**The mean nearest-neighbour distance, formation energy and band gap of crystals of space group C2/m that contain lead**

The table lists the calculated mean nearest-neighbour distance, formation energy and band gap of 12 crystals of space group C2/m that contain lead, obtained at the PBEsol level with GPAW. The average atomic mass came from the formula alone, not from the calculations.

| crystal | mean nearest-neighbour distance (Å) | formation energy (eV/atom) | mean atomic mass (u) | band gap (eV) |
|---|---|---|---|---|
| Si3Pb2 | 2.48 | 0.3154 | 100 | 0.0 |
| ZnPb4Te3S2 | 2.78 | -0.3347 | 134 | 0.0 |
| GaPb | 2.97 | 0.0401 | 138 | 0.0 |
| Ge3Pb | 2.53 | 0.1797 | 106 | 0.0 |
| Pb6C5 | 2.45 | 1.5634 | 118 | 0.0 |
| Sn2Pb3Se5 | 2.99 | -0.4922 | 125 | 0.0 |
| HfMnSi2Pb2 | 2.70 | 0.1896 | 117 | 0.0 |
| GePb2C3 | 1.89 | 1.0039 | 87 | 0.0 |
| SnPb5Te6 | 3.18 | -0.3470 | 160 | 0.4 |
| Ba3V4Pb3S16 | 2.32 | -0.9855 | 67 | 0.9 |
| Ba3Nb4Pb3S16 | 2.42 | -1.0481 | 74 | 1.4 |
| Ba3Ta4Pb3S16 | 2.42 | -1.0650 | 87 | 1.7 |

The largest mean nearest-neighbour distance belonged to SnPb5Te6 (3.18 Å), the smallest to GePb2C3 (1.89 Å). Broadly, the crystals with the higher mean atomic masses were also those with the larger mean nearest-neighbour distances. One exception was Pb6C5 compared with Ge3Pb. Its mean atomic mass was higher, at 118 u versus 106 u, but its mean nearest-neighbour distance, at 2.45 Å, was smaller than the 2.53 Å of Ge3Pb. Whether every one of these crystals could be made was not something the calculations could answer. Some were known only on paper.